The table lists the minimum direct gap, electron affinity and ionisation energy of 20 films that contain silicon. All values were calculated with LDA in SIESTA. All geometries had been optimized with PBEsol before this work.

```
crystal          crystal structure                     film  minimum direct gap (eV)  electron affinity (eV)  ionisation energy (eV)
TiPdSi2(010)                Pmc2_1                    4.8 Å                    0.193                   4.609                     4.8
CdCu2SiTe4(100)              I-42m                   12.2 Å                    0.692                   4.761                     5.3
SiGe5C6(10-10)                P31m                   14.3 Å                    0.796                   4.367                     4.7
TiSiC2(11-20)                  R3m                    6.3 Å                    0.814                   3.534                     4.2
Mg3BeSi2(111)                    –  15 Å, Be at the surface                    0.872                   4.659                     4.9
SiGeP2(010)                     Cm                    3.5 Å                    0.977                   4.570                     5.1
Si5Ge(100)                   I-4m2          7.8 Å, H-capped                    1.121                   3.632                     4.8
SiSn(010)                     Amm2          8.4 Å, H-capped                    1.136                   3.498                     4.6
Si2Ge3Sn(11-20)               P3m1          6.1 Å, H-capped                    1.500                   3.365                     4.8
Si3Ge2Sn(100)                 Imm2          4.0 Å, H-capped                    1.503                   3.323                     4.8
Si3N4(0001)                 P6_3/m                    7.3 Å                    1.825                   4.204                     6.0
Si2Ge(11-20)                 P-3m1          3.9 Å, H-capped                    2.029                   3.072                     5.1
SiGe3(10-11)                  R-3m          3.4 Å, H-capped                    2.080                   3.140                     5.2
Si3Sn(11-20)                  P3m1          6.0 Å, H-capped                    2.349                   3.192                     5.2
Si2GeSn(11-20)                P3m1          4.1 Å, H-capped                    3.042                   2.781                     5.6
Si3Ge(11-20)                  P3m1          3.9 Å, H-capped                    3.111                   2.809                     5.7
SiO2(110)                   rutile                    8.9 Å                    3.431                   4.613                     8.0
NaSi2N3(110)                Cmc2_1                   14.3 Å                    3.527                   1.193                     4.6
Si2CN4(100)                   Aea2                    8.3 Å                    3.570                   3.292                     6.8
CsKSiF6(110)                 F-43m                    9.1 Å                    6.834                   1.305                     8.1
```

The electron affinity is largest for CdCu2SiTe4(100), at 4.761 eV, and smallest for NaSi2N3(110), at 1.193 eV. In most cases, a larger electron affinity goes with a smaller minimum direct gap.

An exception is SiO2(110). Its electron affinity of 4.613 eV is larger than the 3.365 eV of Si2Ge3Sn(11-20). Its minimum direct gap of 3.431 eV is larger than the 1.500 eV of Si2Ge3Sn(11-20). Si2CN4(100) and Si2GeSn(11-20) also break the trend. Si2CN4(100) has the larger electron affinity (3.292 eV vs. 2.781 eV), yet its minimum direct gap is larger than that of Si2GeSn(11-20) (3.570 eV vs. 3.042 eV). TiPdSi2(010) and SiO2(110) nearly match in electron affinity: 4.609 eV against 4.613 eV. In minimum direct gap they do not: 0.193 eV against 3.431 eV.